Net spin moment per atom and degree of spin polarisation near the Fermi level for a set of crystals with the cubic perovskite structure that contain oxygen

Calculations with PW91, performed in SIESTA, yield the net spin moment per atom and degree of spin polarisation near the Fermi level of the 6 crystals with the cubic perovskite structure that contain oxygen listed below. Before these calculations, the structures were relaxed with PBEsol.

| crystal | net moment per atom (μB) | degree of spin polarisation (%) |
|---|---|---|
| LaCoO3 | 0.3 | 79.40 |
| SrFeO3 | 0.7 | 25.13 |
| FePbO3 | 0.7 | 6.48 |
| LaFeO3 | 0.6 | 56.94 |
| CaFeO3 | 0.7 | 29.67 |
| BaFeO3 | 0.7 | 14.18 |

The net spin moment per atom and the degree of spin polarisation near the Fermi level tend to move in opposite directions across the table. The series CaFeO3 29.67 %, SrFeO3 25.13 %, BaFeO3 14.18 % differs in one element only, taken from successive periods of the same group. The degree of spin polarisation near the Fermi level decreases monotonically along it. The highest degree of spin polarisation near the Fermi level in the table belongs to LaCoO3, with 79.40 %, and the lowest to FePbO3, with 6.48 %.